### Crystals that contain aluminium and their band gaps

For this table we took 8 crystals that contain aluminium and ran PBE0@PBE calculations in GPAW 26.7.0 to get their band gaps. The geometries came from an earlier relaxation with r2SCAN. The mean atomic mass was simply worked out from each formula and was not part of the calculated results.

```
crystal         structure  mean atomic mass (u)  band gap (eV)
Al2Ga2SbAs2P         Aem2                 62.00           2.04
AlGaIn4N6              Cm                 53.34           2.25
AlAs          zinc blende                 50.95           2.73
Al5InAs5P              Cm                 54.61           2.75
Al2CdSO3             R-3m                 35.20           3.60
Al2CdS4               I-4                 42.09           4.61
Al2O3                 R3m                 20.39           6.75
BaAl2B2O7             R32                 27.08           7.21
```

BaAl2B2O7 stood out with the largest band gap of the set, 7.21 eV, and Al2Ga2SbAs2P with the smallest band gap, 2.04 eV. We saw band gap run against mean atomic mass in the main, so that a higher mean atomic mass usually went with a smaller band gap. Take Al5InAs5P and AlGaIn4N6. Al5InAs5P had a higher mean atomic mass (54.61 u vs. 53.34 u) but a larger band gap (2.75 eV vs. 2.25 eV), which went against the trend.